Band gap and minimum optical phonon frequency of crystals of three elements

What we had here were 10 crystals of three elements, and for each of them we calculated the band gap and minimum optical phonon frequency with PBEsol, using SIESTA.

```
crystal         structure  band gap (eV)  min. optical phonon at Γ (cm⁻¹)
B2SbN                P3m1            0.0                           -128.6
SnClF              P4/nmm            2.4                             37.1
RuMoN2              P-3m1            0.0                             67.0
CsCdF3   cubic perovskite            3.3                             79.9
ZnSnN2                R3m            0.0                             87.8
CaAuBi       half-Heusler            0.0                             97.2
HfAlAu       half-Heusler            0.6                            164.5
Sc2AlN3              Immm            0.4                            176.5
TaV3C4              Pm-3m            0.0                            190.6
Al2CS               P-4m2            0.3                            218.0
```

Between minimum optical phonon frequency and band gap we found no clear relation in this table.

With PBEsol, calculated band gaps usually come out smaller than the measured values. We wrote the imaginary phonon frequencies as negative numbers in the table. Wherever one showed up, it told us the structure was not stable as it stood.